### Hydrogen-doped crystals that contain oxygen: maximum atomic spin moment and maximum gap near the Fermi level

This table covers 6 hydrogen-doped crystals that contain oxygen. For each, it gives the maximum atomic spin moment and maximum gap near the Fermi level. We calculated them with PBEsol in the unnamed code.

| crystal | crystal structure | defect | max. spin moment of an atom (μB) | max. gap near the Fermi level (eV) |
|---|---|---|---|---|
| BeO | wurtzite | H-doped, cell of 72 atoms | 0.075 | 5.47 |
| ThO2 | fluorite | H-doped, cell of 24 atoms | 0.044 | 4.02 |
| Y2O3 | Ia-3 | H-doped, cell of 40 atoms | 0.057 | 3.49 |
| Y2Si2O7 | P2_1/m | H-doped, cell of 44 atoms | 0.093 | 3.38 |
| SiO2 | Ibam | H-doped, cell of 54 atoms | 0.127 | 3.29 |
| SrSiO3 | cubic perovskite | H-doped, cell of 40 atoms | 0.148 | 2.42 |

In this table, the maximum atomic spin moment of H-doped SrSiO3 is the largest, at 0.148 μB. That of H-doped ThO2 is the smallest, at 0.044 μB. In most cases, a larger maximum atomic spin moment comes with a smaller maximum gap near the Fermi level. H-doped BeO and H-doped ThO2 go against this trend. H-doped BeO has the larger maximum atomic spin moment of the two, 0.075 μB against 0.044 μB. Yet its maximum gap near the Fermi level is larger: 5.47 eV against 4.02 eV. Among these crystals, 3 contain silicon. Their mean maximum atomic spin moment is 0.123 μB. For the rest it is 0.059 μB.